**Calculated elastic constant C12, elastic constant C13, shear modulus and density of crystals that contain mercury**

In this section I turn to 9 crystals that contain mercury. Their elastic constant C12, elastic constant C13, shear modulus and density, as listed below, come from calculations with PET-MAD-S 1.6+D3(BJ) that I carried out in UPET.

| crystal | structure | C12 (GPa) | C13 (GPa) | shear modulus (GPa) | density (g/cm³) |
|---|---|---|---|---|---|
| Cu2HgSiS4 | I-42m | 72.2 | 65.99 | 27.81 | 5.33 |
| Zn2CdHgS4 | P3m1 | 51.1 | 48.55 | 20.25 | 5.36 |
| ZnHgS2 | P3m1 | 50.9 | 48.02 | 19.77 | 6.15 |
| Zn3HgS4 | P3m1 | 54.4 | 47.75 | 25.65 | 5.25 |
| CdHg4S5 | R3m | 50.6 | 45.36 | 11.22 | 6.98 |
| Cd4Hg2TeS5 | P3m1 | 48.0 | 41.55 | 13.46 | 5.93 |
| Hg3SeS2 | P3m1 | 48.6 | 40.10 | 12.06 | 7.68 |
| CdHgSeS | P3m1 | 45.3 | 40.00 | 14.55 | 6.51 |
| MgHgTeSe | R3m | 34.8 | 29.31 | 14.31 | 5.86 |

Of the crystals in the table, Hg3SeS2 has the highest density, 7.68 g/cm³, and Zn3HgS4 the lowest, 5.25 g/cm³. A higher shear modulus goes, in most cases, with a lower density.

A counterexample: ZnHgS2 (shear modulus 19.77 GPa, density 6.15 g/cm³) and MgHgTeSe (shear modulus 14.31 GPa, density 5.86 g/cm³). The shear modulus of ZnHgS2 is higher, yet its density is higher. The 3 crystals that contain selenium have a mean density of 6.68 g/cm³, the others one of 5.83 g/cm³.

Some of these crystals exist only on paper, and calculations of this kind cannot settle whether all of them can be made.